Listed here are 14 crystals that contain silicon with their elastic constant C11, volume per atom and elastic constant C44, as calculated with MACE-MPA-0 in MACE 0.3.16.

```
crystal      structure  C11 (GPa)  volume per atom (Å³)  C44 (GPa)
Co3IrSi4            R3     396.76                11.468      116.5
ZrTa6SiC4        P-6m2     386.03                13.525       50.2
ZrNbSi2O8        I-4m2     335.71                11.110       89.2
Mg3ZnSi2O8        R-3m     295.87                 9.858       96.9
HfCoNiSi2        I-4m2     265.83                13.560       97.7
Ni6Pt2Si3Ge       P3m1     255.35                12.386       33.6
SrNbRu2Si2        P4mm     191.26                19.870       20.0
HfCoSi2Ge2         R3m     162.51                16.249       82.7
LaAlPt2Si       P4/nmm     161.22                19.230       42.6
NiRu3Si8         Pm-3m     156.08                14.796       32.6
Si20Sn3C          P3m1     130.61                21.117       33.2
Cu4SiGeO8          I-4     130.51                11.967       34.6
Ti4In2SiO        P-3m1     123.63                16.142       66.1
Er2ZnSi         P4/mmm      80.85                21.364       24.8
```

A larger volume per atom mostly goes with a lower elastic constant C44 in this table. The elastic constant C44 of HfCoSi2Ge2 is higher than that of Ni6Pt2Si3Ge (82.7 GPa against 33.6 GPa), even though HfCoSi2Ge2 has the larger volume per atom (16.249 Å³ against 12.386 Å³). Likewise, HfCoNiSi2 runs against the tendency when set beside Cu4SiGeO8: its volume per atom is larger (13.560 Å³ against 11.967 Å³), while its elastic constant C44 is higher (97.7 GPa against 34.6 GPa). A mean volume per atom of 12.269 Å³ for the 4 crystals that contain oxygen stands against a mean of 16.357 Å³ for all others. With volumes per atom of 13.525 Å³ and 13.560 Å³, ZrTa6SiC4 and HfCoNiSi2 are almost alike in this respect. Their elastic constants C44, 50.2 GPa and 97.7 GPa, are not.